### Computed density of states near the Fermi level and volume per atom of crystals that contain nickel

The table below lists density of states near the Fermi level and volume per atom for 19 crystals that contain nickel, all calculated with PBEsol in VASP 6.6.1. One caveat: not all of these crystals are known to be makeable, and calculations of this kind do not settle that. Some are paper-only.

```
crystal     structure  DOS within 0.2 eV of the Fermi level (states/eV per atom)  volume per atom (Å³)
Ni4N            Pm-3m                                                      1.543                   9.9
La2TiNiO6      P4/mmm                                                      0.182                  11.5
Ni3Pd          P2_1/m                                                      1.636                  11.5
Fe4CoNiPt2       Amm2                                                      1.007                  12.1
AlNiCuRh         P4mm                                                      0.728                  12.2
NiRh2          I4/mmm                                                      1.728                  12.5
NiIrRu           I4mm                                                      1.316                  12.7
NiPd            P-3m1                                                      1.962                  12.7
ZrInNi4         F-43m                                                      0.848                  13.3
CoNi4AgSn2        R3m                                                      0.950                  13.4
Ni2AuPtSi4         Pm                                                      0.384                  13.8
Ni4Hg3Si3          Pm                                                      0.294                  14.8
In5Ni4Cu         P4/m                                                      0.366                  15.2
Ti6AlNi          Pm-3                                                      1.345                  15.2
SmNiPtSi2        I4mm                                                      1.961                  16.4
SrCaNi4As4       C2/m                                                      0.508                  16.6
ZrInCdNi2        Cmmm                                                      0.600                  16.6
Zr2NiPt        P4/mmm                                                      1.106                  17.1
FeNiTe2         P-3m1                                                      0.950                  17.1
```

Although SmNiPtSi2 and ZrInCdNi2 nearly match in volume per atom, at 16.4 Å³ and 16.6 Å³, they are well apart in density of states near the Fermi level, at 1.961 states/eV per atom and 0.600 states/eV per atom. Knowing the volume per atom of a crystal here tells you little about its density of states near the Fermi level. The 3 crystals that contain zirconium have a mean volume per atom of 15.7 Å³, against 13.6 Å³ for the rest.